## Calculated substitution energy and density of states near the Fermi level of tellurium-doped crystals

For 16 tellurium-doped crystals we compute the substitution energy and density of states near the Fermi level with PBE+D3(BJ) in VASP. The table gives the values.

```
crystal     crystal structure                      defect  substitution energy (eV)  DOS within 0.4 eV of the Fermi level (states/eV per atom)
PtSe2               CdI2 type  Te-doped, cell of 27 atoms                     0.100                                                      0.276
Pt2Se3S                  P3m1  Te-doped, cell of 24 atoms                     0.198                                                      0.253
InAgI4                  P-3m1  Te-doped, cell of 36 atoms                     0.424                                                      0.698
HfSn3Se8                 P2/m  Te-doped, cell of 24 atoms                     0.474                                                      0.187
ZrSnSe4                  P2/m  Te-doped, cell of 24 atoms                     0.496                                                      0.268
Nb2Mo2Se7S               P3m1  Te-doped, cell of 36 atoms                     0.588                                                      0.395
TiSeS                    P3m1  Te-doped, cell of 27 atoms                     0.612                                                      0.302
Ti2Se3S                  P3m1  Te-doped, cell of 24 atoms                     0.667                                                      0.324
Au2IBr                   Amm2  Te-doped, cell of 32 atoms                     0.838                                                      0.259
TaAsCl                  P-6m2  Te-doped, cell of 24 atoms                     0.838                                                      0.462
NbSnS4                  P-3m1  Te-doped, cell of 24 atoms                     0.958                                                      0.309
VInP2I2                 P-6m2  Te-doped, cell of 24 atoms                     0.983                                                      0.556
VS2                 CdI2 type  Te-doped, cell of 27 atoms                     1.021                                                      0.612
CuIBr                   P-4m2  Te-doped, cell of 24 atoms                     1.073                                                      0.899
NbW3S8                   Pmm2  Te-doped, cell of 24 atoms                     1.547                                                      0.251
TaW2MoS8                P-6m2  Te-doped, cell of 36 atoms                     1.651                                                      0.186
```

In this table the density of states near the Fermi level and the substitution energy show no clear relation. The 7 crystals that contain selenium have a mean substitution energy of 0.448 eV, and the others have one of 1.037 eV.

Each defect is neutral, and its energy takes the pure elements as the source and sink of the exchanged atoms.